# Calculated minimum optical phonon frequency and elastic constant C11 of crystals that contain nickel

We report the calculated minimum optical phonon frequency and elastic constant C11 of 10 crystals that contain nickel. All values come from PET-MAD-S 1.6 runs in UPET.

| crystal | min. optical phonon at Γ (cm⁻¹) | C11 (GPa) |
|---|---|---|
| Ni3Sn2Te2 (R-3m) | -67.32 | 103.17 |
| Ni3Sn2P2 (R-3m) | -26.88 | 135.69 |
| NiSi (P2_13) | 113.12 | 176.82 |
| Ba3NiO4 (I4/mmm) | -53.09 | 197.44 |
| Ni2NF (P-4m2) | 184.76 | 225.43 |
| Ni2SO (P4/mmm) | 48.23 | 230.48 |
| YNi2Si2 (I4/mmm) | 166.37 | 233.98 |
| NiCu2O3 (P4_2/mmc) | 34.71 | 242.76 |
| LiNiIO6 (P312) | 195.13 | 251.66 |
| NiSi2 (fluorite) | 324.70 | 262.40 |

In most cases, the minimum optical phonon frequency is higher where the elastic constant C11 is higher. The trend does not hold for NiCu2O3 and Ni2NF. Although the elastic constant C11 of NiCu2O3 is higher (242.76 GPa versus 225.43 GPa), its minimum optical phonon frequency, 34.71 cm⁻¹, is lower than that of Ni2NF, 184.76 cm⁻¹. The highest minimum optical phonon frequency belongs to NiSi2 (324.70 cm⁻¹), the lowest to Ni3Sn2Te2 (-67.32 cm⁻¹). A mean minimum optical phonon frequency of 201.40 cm⁻¹ is found for the 3 crystals that contain silicon, against 45.08 cm⁻¹ for all others. Negative entries in the phonon table denote imaginary frequencies, which indicate that the structure is not stable in this form.